I calculated the change in volume per atom and distance to the site's neighbours of 9 point defects in crystals that contain ruthenium with PBEsol, using GPAW, and the values are collected in the table below.

```
crystal    crystal structure                                         defect  change in volume (%)  mean distance to neighbours (Å)
Al2CoRu               I4/mmm                                         25% Pt                   0.8                             2.58
NiRuSi2                 P2_1                                         25% Fe                  −2.2                             2.58
Al5Rh2Ru3               C2/m                                         10% Sn                   2.4                             2.63
Al2RhRu               P4/mmm                                         25% Au                   1.8                             2.67
NbAlRu2              Heusler                     Zn-doped, cell of 32 atoms                  −0.1                             2.67
Ti4NiRu5              P4/mmm                                         20% Fe                  −1.6                             2.70
RuGe                   P2_13                     Si-doped, cell of 32 atoms                  −0.5                             2.76
TiNbRu2               P4/mmm  25% Ag, +1% biaxial strain in the (001) plane                   0.2                             2.77
IrRu5                  P-6m2                                         20% Ag                   4.1                             2.78
```

There is no pattern I can make out linking distance to the site's neighbours to change in volume per atom for these crystals.